A comparison of change in volume per atom and distance to the site's neighbours among point defects in crystals that contain titanium

The entries of the following table give the change in volume per atom and distance to the site's neighbours of 7 point defects in crystals that contain titanium, as computed with HSEsol in the unnamed code.

\begin{tabular}{lrrrr}
\hline
crystal & crystal structure & defect & change in volume (\%) & mean distance to neighbours (Å) \\
\hline
Ti2N & I4\_1/amd & 12.5\% V & -1.924 & 1.9650 \\
TiS & NiAs type & V-doped, cell of 36 atoms & -0.588 & 2.4120 \\
Ti & hcp & 2.08\% Ga & -0.406 & 2.8379 \\
Ti2AlC & P6\_3/mmc & 5.56\% Sn & 0.314 & 2.9851 \\
TiPt3 & P6\_3/mmc & Au-doped, cell of 32 atoms & 0.468 & 2.7658 \\
Ti2Rh & I4/mmm & Ta-doped, cell of 27 atoms & 0.590 & 2.8725 \\
TiAl3 & Cu3Au type & Sn-doped, cell of 32 atoms & 1.504 & 2.8515 \\
\hline
\end{tabular}

In these crystals, a larger distance to the site's neighbours generally goes along with a larger change in volume per atom. Comparing Ti2AlC with 5.56% Sn with Sn-doped TiAl3 shows a departure from the tendency: Ti2AlC with 5.56% Sn has the larger distance to the site's neighbours (2.9851 Å versus 2.8515 Å) but the smaller change in volume per atom (0.314 % versus 1.504 %). For Ti with 2.08% Ga and Sn-doped TiAl3, the distance to the site's neighbours takes almost the same value (2.8379 Å and 2.8515 Å), whereas the change in volume per atom clearly does not (-0.406 % and 1.504 %).